### Volume per atom and density in crystals that contain arsenic, computed values

Calculated values only: volume per atom and density of 14 crystals that contain arsenic, obtained with VASP at the PBEsol+U level. Mean atomic mass follows from the chemical formula alone and is given for comparison.

```
crystal	volume per atom (Å³)	mean atomic mass (u)	density (g/cm³)
MgAs2O6 (C2/m)	12.442	30.02	4.0
MgZnSi2Sb2As2 (C2)	25.281	67.40	4.4
ZnSnAs2 (I-42d)	24.800	83.48	5.6
LiCrAsBr (P3m1)	19.345	53.44	4.6
SrZnCdAs2 (P3m1)	23.526	83.05	5.9
AlCuAsCl (R3m)	21.288	50.23	3.9
ZnSnAsP (I2_12_12_1)	23.378	72.50	5.1
MgSiSbAs (I2_12_12_1)	26.470	62.27	3.9
LuZn3As2P (P-6m2)	24.220	78.85	5.4
LiCrAsI (P3m1)	21.599	65.19	5.0
ZnSiSbAs (I2_12_12_1)	24.091	72.54	5.0
ZnSiAs2 (I-42d)	21.137	60.83	4.8
LiCrAsCl (P3m1)	17.930	42.33	3.9
LiZnAs (half-Heusler)	16.775	49.08	4.9
```

The mean atomic mass mostly follows the volume per atom: the larger the one, the higher the other, with some exceptions. Not every pair fits. MgSiSbAs has 26.470 Å³ for the volume per atom and SrZnCdAs2 has 23.526 Å³, but the mean atomic mass of MgSiSbAs (62.27 u) is lower than that of SrZnCdAs2 (83.05 u).